For 10 single layers, we calculated the work function and density of states near the Fermi level with r2SCAN, using GPAW 26.7.0. The results are given below. Prior to these calculations, the structures were relaxed with PBEsol.

| crystal | work function (eV) | DOS within 0.2 eV of the Fermi level (states/eV per atom) |
|---|---|---|
| TaMoTe4 | 5.06 | 0.621 |
| VMoSe4 | 5.51 | 0.576 |
| VMoTe4 | 4.96 | 0.560 |
| Ge2Bi2Te | 4.21 | 0.522 |
| VMoS4 | 6.06 | 0.483 |
| ReMoS4 | 4.61 | 0.467 |
| NbMoS4 | 6.17 | 0.433 |
| NbSnS4 | 5.71 | 0.429 |
| TiMo2S6 | 5.91 | 0.198 |
| WTe2 | 4.51 | 0.138 |

The work function and the density of states near the Fermi level show no clear relation in this set. Averaged over the 3 crystals that contain vanadium, the density of states near the Fermi level is 0.540 states/eV per atom, against 0.401 states/eV per atom for the other crystals.